## Calculated mean nearest-neighbour distance and elastic constant C44 across crystals of space group P4/mmm that contain tungsten

The table lists the mean nearest-neighbour distance and elastic constant C44 of 13 crystals of space group P4/mmm that contain tungsten, which we calculate with PBEsol in GPAW. The calculations do not tell whether each of these crystals can actually be made. Some of them exist only on paper.

| crystal | mean nearest-neighbour distance (Å) | C44 (GPa) |
|---|---|---|
| TiRu2W | 2.62 | 120.79 |
| TiAl2W | 2.73 | 112.39 |
| Al2PtW | 2.66 | 125.28 |
| Ta2RuW | 2.75 | 99.44 |
| VWSi2Ge2 | 2.56 | 189.75 |
| WMoSi2Ge2 | 2.63 | 183.02 |
| Cu2PtW | 2.66 | 46.99 |
| Ta2CuW | 2.73 | 69.74 |
| PtWMo2 | 2.77 | 193.30 |
| Ta2PtW | 2.78 | 113.58 |
| TaWC2 | 2.20 | 170.59 |
| CoWSi2Ge2 | 2.51 | 81.64 |
| NiW | 2.63 | 173.79 |

The table places PtWMo2 at the top in elastic constant C44, with 193.30 GPa, and Cu2PtW at the bottom, with 46.99 GPa. Sorting by the elastic constant C44 leaves the mean nearest-neighbour distance without any clear pattern.